The data set covers 11 crystals of three elements. For each crystal it gives elastic constant C12, formation energy and elastic constant C44, calculated with PBEsol using the unnamed plane-wave code.

| crystal | C12 (GPa) | formation energy (eV/atom) | C44 (GPa) |
|---|---|---|---|
| Cs5RbI6 (P-3m1) | 5.7 | -1.696 | 8.27 |
| CaSn3S4 (Pm-3m) | 17.8 | -0.914 | 18.96 |
| Y2Sc2Si3 (P-6m2) | 67.6 | -0.408 | 24.95 |
| ThAlRh (P-62m) | 82.3 | -0.882 | 57.82 |
| Y2Sc2O (P4/mmm) | 39.2 | -1.200 | 60.60 |
| SrHfP2 (R-3m) | 39.6 | -1.238 | 71.05 |
| ZrTiSi (P-62m) | 76.8 | -0.858 | 108.78 |
| W3MoN4 (P-6m2) | 205.0 | -0.347 | 109.40 |
| Si5PbC6 (P3m1) | 112.0 | 0.164 | 116.31 |
| Cu2RuMo (P4/mmm) | 219.7 | 0.280 | 135.97 |
| Co2RuMo (P4/mmm) | 253.9 | -0.023 | 218.59 |

The formation energy ranges from -1.696 eV/atom for Cs5RbI6 to 0.280 eV/atom for Cu2RuMo. A higher formation energy tends to go with a higher elastic constant C12. CaSn3S4 and SrHfP2 run against this tendency. The formation energy of CaSn3S4 is higher, at -0.914 eV/atom against -1.238 eV/atom. Yet its elastic constant C12 is lower, at 17.8 GPa against 39.6 GPa. Y2Sc2Si3 and ThAlRh likewise break the pattern. The formation energy is higher for Y2Sc2Si3 (-0.408 eV/atom) than for ThAlRh (-0.882 eV/atom). The elastic constant C12 of Y2Sc2Si3 (67.6 GPa) is still lower than that of ThAlRh (82.3 GPa). For the 3 crystals that contain molybdenum, the formation energy averages -0.030 eV/atom. For all others it averages -0.879 eV/atom.